## Volume per atom and density of crystals of two elements

Using VASP with BLYP+D3(BJ), the volume per atom and density were calculated for 12 crystals of two elements, and the results are collected in the table below. The mean atomic mass is included for comparison. It is found from the formula rather than from the calculations.

| crystal | structure | volume per atom (Å³) | mean atomic mass (u) | density (g/cm³) |
|---|---|---|---|---|
| BiTe | rock salt | 33.41 | 168.3 | 8.4 |
| In2Au | antifluorite | 24.60 | 142.2 | 9.6 |
| SnTe | zinc blende | 45.98 | 123.2 | 4.4 |
| YSb | rock salt | 28.70 | 105.3 | 6.1 |
| GaSb | I-4m2 | 23.76 | 95.7 | 6.7 |
| HfC | rock salt | 12.36 | 95.3 | 12.8 |
| CdS | zinc blende | 25.40 | 72.2 | 4.7 |
| CaNi2 | cubic Laves | 14.50 | 52.5 | 6.0 |
| ZnS | wurtzite | 19.58 | 48.7 | 4.1 |
| TiO2 | I4_1/amd | 11.51 | 26.6 | 3.8 |
| TiO2 | P4_2/mnm | 10.52 | 26.6 | 4.2 |
| SiO2 | P4_12_12 | 13.19 | 20.0 | 2.5 |

When the crystals are compared, those with a larger volume per atom usually also show a higher mean atomic mass, though there may be exceptions. ZnS and HfC go against this tendency. ZnS has the larger volume per atom of the two (19.58 Å³ against 12.36 Å³), but its mean atomic mass (48.7 u) is lower than that of HfC (95.3 u).